## Calculated band gaps for crystals of space group P-4m2

The table lists the band gaps of 8 crystals of space group P-4m2, as calculated with PW91 in FLEUR. The crystal structures were relaxed with PBE before these calculations. Unlike the other values, the mean atomic mass is obtained from the formula alone.

| crystal | mean atomic mass (u) | band gap (eV) |
|---|---|---|
| InAlN2 | 42.5 | 1.0 |
| GaAlAs2 | 61.6 | 0.8 |
| Al2SbAs | 62.7 | 0.7 |
| Al2GaInSb4 | 90.7 | 0.2 |
| InBP2 | 46.9 | 0.1 |
| GaIn3Pt2 | 134.1 | 0.0 |
| GeSn3 | 107.2 | 0.0 |
| GaInAs2 | 83.6 | 0.0 |

A tendency is seen for the mean atomic mass to be lower in crystals whose band gap is larger. This does not hold for Al2SbAs and InBP2. The band gap of Al2SbAs is larger, 0.7 eV against 0.1 eV, while its mean atomic mass is higher, 62.7 u against 46.9 u. With PW91, band gaps are usually obtained smaller than those measured.